## Crystals of four elements and their calculated band gap, formation energy, density and effective hole mass

What you see in the table are the band gap, formation energy, density and effective hole mass of 9 crystals of four elements, calculated with PBEsol using VASP 6.6.1.

<table>
<tr><th>crystal</th><th>structure</th><th>band gap (eV)</th><th>formation energy (eV/atom)</th><th>density (g/cm³)</th><th>hole mass (mₑ)</th></tr>
<tr><td>La2YScO6</td><td>P3m1</td><td>3.53</td><td>-3.4936</td><td>6.0</td><td>2.843</td></tr>
<tr><td>BaAuSF</td><td>P4/nmm</td><td>0.51</td><td>-1.9354</td><td>8.0</td><td>0.621</td></tr>
<tr><td>CaSn2PbO6</td><td>R3m</td><td>1.31</td><td>-1.8469</td><td>7.1</td><td>1.298</td></tr>
<tr><td>Mg4Zn4Se3S5</td><td>R3m</td><td>1.75</td><td>-1.0161</td><td>3.6</td><td>0.430</td></tr>
<tr><td>Al3Ga2In3N8</td><td>Pm</td><td>1.11</td><td>-0.6691</td><td>5.6</td><td>0.449</td></tr>
<tr><td>Si5GeSn3C9</td><td>P31m</td><td>0.72</td><td>0.2739</td><td>5.1</td><td>0.474</td></tr>
<tr><td>Al4GaAsP4</td><td>I-4</td><td>1.43</td><td>-0.5083</td><td>3.0</td><td>0.298</td></tr>
<tr><td>ZnCd3SeS3</td><td>Pm</td><td>1.09</td><td>-0.6389</td><td>5.0</td><td>0.306</td></tr>
<tr><td>La2AlGaO6</td><td>I4/m</td><td>3.46</td><td>-3.1271</td><td>7.0</td><td>1.221</td></tr>
</table>

In general, a higher density comes with a larger effective hole mass in this table, with some exceptions. Not every pair fits. For BaAuSF the density is 8.0 g/cm³ and for La2YScO6 it is 6.0 g/cm³, so BaAuSF is ahead there. Its effective hole mass, however, is smaller: 0.621 mₑ for BaAuSF, 2.843 mₑ for La2YScO6. For the 3 crystals that contain oxygen, the effective hole mass averages 1.787 mₑ, compared with 0.430 mₑ for the remaining ones.